### Calculated band gaps, crystals of space group Cmc2_1

The following table holds band gaps of 15 crystals of space group Cmc2_1, as computed with LAK in VASP. Before these calculations, another method, r2SCAN, relaxes the crystal structures. The mean atomic mass follows from the formula of each crystal and is no output of the calculations.

| crystal | mean atomic mass (u) | band gap (eV) |
|---|---|---|
| MoP2 | 52.63 | 0.0 |
| WAs2 | 111.23 | 0.0 |
| Pd3PtGe4 | 100.61 | 0.0 |
| Pd3PtSi4 | 78.34 | 0.0 |
| Pd3PtSi2Ge2 | 89.47 | 0.0 |
| Zn2CdO3 | 48.53 | 0.9 |
| ZnCd2Te3 | 112.17 | 1.6 |
| Zn2CdTe3 | 104.33 | 1.8 |
| Zn2CdSe3 | 80.01 | 2.0 |
| Al3As2N | 40.80 | 2.3 |
| Zn2CdS3 | 56.56 | 2.7 |
| Mg3Ti2O7 | 23.39 | 3.5 |
| Li2GeO3 | 22.42 | 4.7 |
| Mg3Zr2O7 | 30.61 | 5.0 |
| Mg3Hf2O7 | 45.16 | 5.5 |

Down one group of the periodic table the band gap follows no single direction: Zn2CdO3 0.9 eV, Zn2CdS3 2.7 eV, Zn2CdSe3 2.0 eV, Zn2CdTe3 1.8 eV. We see a general tendency for a higher mean atomic mass to go with a smaller band gap. Compare Zn2CdTe3 with MoP2: the mean atomic mass of Zn2CdTe3 is higher (104.33 u against 52.63 u), and still its band gap is larger, at 1.8 eV against 0.0 eV. Averaged over the 3 crystals that contain magnesium, the band gap is 4.7 eV, against 1.3 eV for the rest.